The following table contains density and volume per atom for 13 elemental crystals. The values were calculated with the unnamed code at the HSE06 level.

| crystal | density (g/cm³) | volume per atom (Å³) |
|---|---|---|
| Si (I4/mmm) | 2.2 | 21.3 |
| Pb (bcc) | 10.7 | 32.2 |
| As (R-3m) | 5.8 | 21.6 |
| In (hcp) | 7.2 | 26.5 |
| Ge (I4_1/amd) | 6.5 | 18.5 |
| Rb (bcc) | 1.5 | 94.4 |
| Si (diamond) | 2.3 | 20.1 |
| Al (bcc) | 2.7 | 16.8 |
| Ga (Cmcm) | 6.2 | 18.7 |
| Si (P6_3/mmc) | 2.3 | 20.1 |
| C (diamond) | 3.6 | 5.6 |
| C (P6_3/mmc) | 3.6 | 5.6 |
| Ga (fcc) | 6.2 | 18.6 |

Within this set of crystals, the volume per atom shows no evident dependence on the density. Density is obtained as the mean atomic mass divided by the volume per atom. With the mass in u and the volume in Å³, the quotient is multiplied by 1.6605 to give g/cm³.